### Minimum direct gaps across crystals of space group F-43m

I ran rSCAN calculations in VASP 6.6.1 for 7 crystals of space group F-43m. The table gives their minimum direct gaps. The crystal structures had been relaxed beforehand with PBE, a different method from the one used here. The mean atomic mass is simply taken from the composition.

```
crystal,mean atomic mass (u),minimum direct gap (eV)
MgAl4CdO8,26.6,4.097
SiGeO4,27.5,4.826
ZrSiO4,30.6,5.418
SnSiO4,35.1,3.416
MgGa4CdO8,38.8,2.683
MgZnIn4O8,48.4,2.026
MgIn4CdO8,51.7,1.889
```

The largest minimum direct gap belongs to ZrSiO4, with 5.418 eV. The smallest belongs to MgIn4CdO8, with 1.889 eV. Mean atomic mass and minimum direct gap mostly move in opposite directions. Where the mean atomic mass is higher, the minimum direct gap is usually smaller. Against this, ZrSiO4 has a higher mean atomic mass than MgAl4CdO8 (30.6 u against 26.6 u). Its minimum direct gap, 5.418 eV, is larger than that of MgAl4CdO8, 4.097 eV. Averaged over the 3 crystals that contain silicon, the minimum direct gap is 4.553 eV. For the rest it is 2.674 eV. The series MgAl4CdO8 4.097 eV, MgGa4CdO8 2.683 eV, MgIn4CdO8 1.889 eV changes only one element, down the periodic table. The minimum direct gap falls throughout.